Crystals of space group P-6m2: formation energies

Using CP2K and the rev-vdW-DF2 method, we computed the formation energies for 18 crystals of space group P-6m2, and the table gathers them in one place. Only the mean atomic mass does not come from the calculations, since it is determined by the formula. Calculations of this kind do not show whether all of these crystals can actually be made, and some of them exist only on paper.

| crystal | mean atomic mass (u) | formation energy (eV/atom) |
|---|---|---|
| BN | 12.41 | −1.38 |
| CaYH2N | 29.00 | −0.38 |
| SiSnC2 | 42.70 | 1.15 |
| TiNbAlC | 44.94 | −0.71 |
| TiSeS | 52.97 | −1.22 |
| VSbAs2F2 | 60.09 | −0.69 |
| SiPbC2 | 64.83 | 1.59 |
| ZrWS4 | 67.22 | −1.20 |
| WSnS4 | 71.80 | −0.46 |
| MgSnSe2 | 75.24 | −0.59 |
| HfMoN2 | 75.61 | −1.11 |
| TaAlSe4 | 87.30 | −0.59 |
| YTaSe4 | 97.62 | −0.91 |
| TaMoSe4 | 98.80 | −0.73 |
| NbW3Se8 | 106.35 | −0.60 |
| ZrTaSe2 | 107.53 | −0.54 |
| WMo3Te6S2 | 108.45 | −0.31 |
| PtTeS | 118.25 | 0.02 |

The formation energy ranges from −1.38 eV/atom for BN up to 1.59 eV/atom for SiPbC2. In this table, the mean atomic mass and the formation energy show no clear relation to each other. If we separate the 3 crystals that contain carbon from the rest, the mean formation energy comes to 0.68 eV/atom for that group and −0.71 eV/atom for the others.